### Computed volume per atom and density for crystals that contain phosphorus

Calculations with PBEsol, run in Quantum ESPRESSO 7.5, provide the volume per atom and density of the 12 crystals that contain phosphorus below.

| crystal | structure | volume per atom (Å³) | density (g/cm³) |
|---|---|---|---|
| Zr2PC | R-3m | 15.23 | 6.1 |
| Ta2AsP | Pc | 16.25 | 12.0 |
| AlIn5As2P4 | P3m1 | 25.35 | 4.8 |
| In7AsP6 | R3m | 25.72 | 4.9 |
| Li2FeP2Te6 | P312 | 25.25 | 5.4 |
| Y3AsP2 | Immm | 22.55 | 5.0 |
| Nb2PNO | P2/m | 17.33 | 4.7 |
| Mg3Sb2P4 | P-43m | 25.27 | 3.2 |
| GaIn3As2P2 | R3m | 25.37 | 5.1 |
| Li2AgPSe4 | I-42m | 22.58 | 4.3 |
| Ca6SbPN2 | P4/mmm | 21.21 | 3.3 |
| KPH2SO3 | Cm | 14.10 | 2.2 |

The table reveals no clear link between the volume per atom and the density. The mean atomic mass divided by the volume per atom gives the density. The factor 1.6605 converts from u per Å³ to g/cm³.